For 6 crystals of space group P4/nmm that contain bismuth, the table reports Young's modulus and volume per atom as obtained from calculations with PET-OMAD-S. These calculations were carried out in UPET.

```
crystal,Young's modulus (GPa),volume per atom (Å³)
CsMgBi,26,37.278
KMgBi,31,32.907
KCdBi,29,32.821
NaMgBi,35,28.610
RbMgBi,28,35.026
TaSiBi,179,19.210
```

In most cases, a larger volume per atom goes with a lower Young's modulus. One exception concerns KMgBi and KCdBi. Of the two, KMgBi has the larger volume per atom, at 32.907 Å³ compared with 32.821 Å³. Its Young's modulus of 31 GPa is nevertheless higher than the 29 GPa found for KCdBi. Moving one element down its group gives the series NaMgBi 28.610 Å³, KMgBi 32.907 Å³, RbMgBi 35.026 Å³, CsMgBi 37.278 Å³. The volume per atom goes up with each step.